**Computed mean nearest-neighbour distance, ionisation energy and electron affinity of films with (11-20) faces that contain oxygen**

The table summarizes the mean nearest-neighbour distance, ionisation energy and electron affinity computed for 8 films with (11-20) faces that contain oxygen, using the r2SCAN method as implemented in VASP.

| crystal | crystal structure | film | mean nearest-neighbour distance (Å) | ionisation energy (eV) | electron affinity (eV) |
|---|---|---|---|---|---|
| La2SO2(11-20) | P-3m1 | 6.0 Å | 2.436 | 4.13 | 1.465 |
| MgO(11-20) | wurtzite | 5.0 Å | 1.917 | 5.60 | 2.221 |
| ScAlO3(11-20) | R-3 | 5.0 Å | 1.864 | 6.43 | 2.398 |
| KIO3(11-20) | R3m | 9.2 Å | 2.012 | 6.32 | 2.746 |
| ZnCdO2(11-20) | R3m | 3.4 Å | 1.902 | 5.62 | 3.714 |
| NaSbO3(11-20) | R-3 | 5.3 Å | 1.987 | 7.05 | 4.181 |
| ScInO3(11-20) | R3c | 5.4 Å | 2.038 | 6.73 | 4.282 |
| SrBi2O6(11-20) | P-31m | 8.4 Å | 2.111 | 7.22 | 5.998 |

No clear relation between mean nearest-neighbour distance and electron affinity is apparent in this set.